Listed below are 8 crystals that contain phosphorus together with their effective hole mass and minimum direct gap. These values were obtained from calculations with PBEsol performed in VASP. These calculations were performed on structures relaxed in advance with r2SCAN. Values of the mean atomic mass were taken from the chemical formula and did not come from the calculations.

```
crystal     structure  mean atomic mass (u)  hole mass (mₑ)  minimum direct gap (eV)
Al3InSb2P2        R3m                    63            0.21                    0.419
B4PN3              Cm                    15            0.32                    0.838
Zn2Ge2AsP3         C2                    55            0.17                    1.052
Al6SbAs3P2         Cm                    48            0.30                    1.371
Al5InP6            Cm                    36            0.33                    1.465
Ba3GaPO7       P6_3mc                    52            1.58                    3.293
Ba3AlPO7       P6_3mc                    48            1.35                    3.373
Ba3BPO7        P6_3mc                    47            1.91                    3.478
```

The largest effective hole mass in the table was found for Ba3BPO7 (1.91 mₑ), the smallest for Zn2Ge2AsP3 (0.17 mₑ). The effective hole mass and the minimum direct gap tended to rise together: where the effective hole mass was larger, the minimum direct gap was usually larger as well. A comparison of Al3InSb2P2 and Zn2Ge2AsP3 gave a contrary result: Al3InSb2P2 had a larger effective hole mass (0.21 mₑ, against 0.17 mₑ for Zn2Ge2AsP3), but its minimum direct gap was smaller (0.419 eV, against 1.052 eV). The 3 crystals that contain oxygen had a mean effective hole mass of 1.61 mₑ, against 0.27 mₑ for the others.

Calculations of this kind did not establish whether all of these crystals could be made, and some of them existed only on paper.